# Crystals with the Heusler structure and their calculated density, lattice parameter a and minimum direct gap

Table 1 gives calculated values of density, lattice parameter a and minimum direct gap for 6 crystals with the Heusler structure. The calculations used MS2 and were run in GPAW. Unlike the other columns, the mean atomic mass comes from the formula alone.

```
crystal  density (g/cm³)  a (Å)  mean atomic mass (u)  minimum direct gap (eV)
CsK2Bi               4.1  8.803                 105.0                      0.7
CsK2Sb               3.4  8.632                  83.2                      1.6
NaLi2Sb              3.4  6.772                  39.7                      2.3
CsK2P                3.0  8.112                  60.5                      1.8
NaLi2As              2.9  6.373                  27.9                      2.3
NaLi2P               1.9  6.194                  17.0                      3.2
```

At 8.803 Å, the lattice parameter a of CsK2Bi is the largest in the set. At 6.194 Å, that of NaLi2P is the smallest. The crystals follow one and the same sequence whether they are ranked by mean atomic mass or by lattice parameter a. A mean lattice parameter a of 8.516 Å is found for the 3 crystals that contain potassium. The other crystals give a mean of 6.446 Å. In the series NaLi2P 6.194 Å, NaLi2As 6.373 Å, NaLi2Sb 6.772 Å, one element moves down a group while the rest stays fixed. The lattice parameter a rises at every step.